I ran PBEsol calculations in the unnamed plane-wave code for 8 nitrogen-doped crystals and collected their change in volume per atom and gap between filled and empty levels in the table below.

| crystal | crystal structure | defect | change in volume (%) | gap between filled and empty levels (eV) |
|---|---|---|---|---|
| PdS | P4_2/m | N-doped, cell of 32 atoms | -2.342 | 0.0 |
| VAg3O4 | C2/c | N-doped, cell of 32 atoms | -0.797 | 0.0 |
| GeC | P3m1 | N-doped, cell of 40 atoms | 0.002 | 0.0 |
| Ba3SrMo4O16 | P1 | N-doped, cell of 48 atoms | 0.226 | 0.5 |
| HfO2 | Pbca | N-doped, cell of 48 atoms | 0.287 | 0.4 |
| Mg4ZnO5 | Immm | N-doped, cell of 50 atoms | 0.304 | 0.1 |
| MgTa2O6 | Pmn2_1 | N-doped, cell of 36 atoms | 0.637 | 0.5 |
| ZrTi3O8 | P2 | N-doped, cell of 24 atoms | 0.977 | 0.6 |

Sorting the table by change in volume per atom puts most crystals in a similar order by gap between filled and empty levels, so a larger change in volume per atom usually means a larger gap between filled and empty levels. Not every crystal fits. Compared with N-doped Ba3SrMo4O16, N-doped Mg4ZnO5 has a larger change in volume per atom (0.304 % versus 0.226 %) but a smaller gap between filled and empty levels (0.1 eV versus 0.5 eV). No crystal in the table exceeds N-doped ZrTi3O8 in change in volume per atom (0.977 %), and none falls below N-doped PdS (-2.342 %).